# Crystals of space group Pnma and their effective electron mass, mean nearest-neighbour distance, effective hole mass and band gap

We used CP2K with LDA to calculate the effective electron mass, mean nearest-neighbour distance, effective hole mass and band gap of 9 crystals of space group Pnma. The table shows the values.

| crystal | electron mass (mₑ) | mean nearest-neighbour distance (Å) | hole mass (mₑ) | band gap (eV) |
|---|---|---|---|---|
| MgSiO3 | 0.440 | 1.826 | 1.4 | 5.97 |
| AlPO4 | 0.484 | 1.574 | 1.7 | 5.68 |
| GaPO4 | 0.440 | 1.589 | 1.8 | 3.84 |
| InSnBr3 | 0.299 | 2.913 | 0.7 | 1.76 |
| BiSBr | 0.356 | 2.756 | 0.6 | 1.69 |
| BiSCl | 0.808 | 2.717 | 0.6 | 1.57 |
| Bi2Se3 | 0.153 | 2.782 | 0.5 | 0.81 |
| Ca3GeS | 1.077 | 2.758 | 0.8 | 0.59 |
| Sb2Te3 | 0.173 | 2.892 | 2.2 | 0.30 |

There is a tendency for the mean nearest-neighbour distance to decrease as the band gap increases. An exception is InSnBr3. Its band gap is larger than that of Ca3GeS (1.76 eV against 0.59 eV), but its mean nearest-neighbour distance is larger: 2.913 Å against 2.758 Å. The mean nearest-neighbour distance is largest for InSnBr3 and smallest for AlPO4.